The table holds 7 crystals of space group P1 that contain selenium. It lists their formation energy, lattice parameter b and mean nearest-neighbour distance. SevenNet was used to compute these with SevenNet-l3i5+D3(BJ). The column for mean atomic mass needs no calculation. It follows directly from the formula.

```
crystal        formation energy (eV/atom)  b (Å)  mean atomic mass (u)  mean nearest-neighbour distance (Å)
Bi4Sb4Te10SeS                      −0.214   8.55                   135                                2.954
Ge3SnSe4S4                         −0.317   6.27                    65                                2.312
GeSnSe2S2                          −0.325   6.29                    69                                2.326
ZnCu2SnSeS3                        −0.482   6.69                    61                                2.318
Mo3Se2S4                           −0.896   5.54                    64                                2.434
HfTi3Se8                           −1.013   6.04                    79                                2.536
Hf3TiSe8                           −1.143   6.13                   101                                2.605
```

The formation energy mostly grows with the lattice parameter b. A few crystals may break this pattern. Compare ZnCu2SnSeS3 with Ge3SnSe4S4. The lattice parameter b is larger for ZnCu2SnSeS3, at 6.69 Å against 6.27 Å. The formation energy of ZnCu2SnSeS3, −0.482 eV/atom, is nevertheless lower than that of Ge3SnSe4S4, −0.317 eV/atom. The largest lattice parameter b belongs to Bi4Sb4Te10SeS, with 8.55 Å. The smallest belongs to Mo3Se2S4, with 5.54 Å.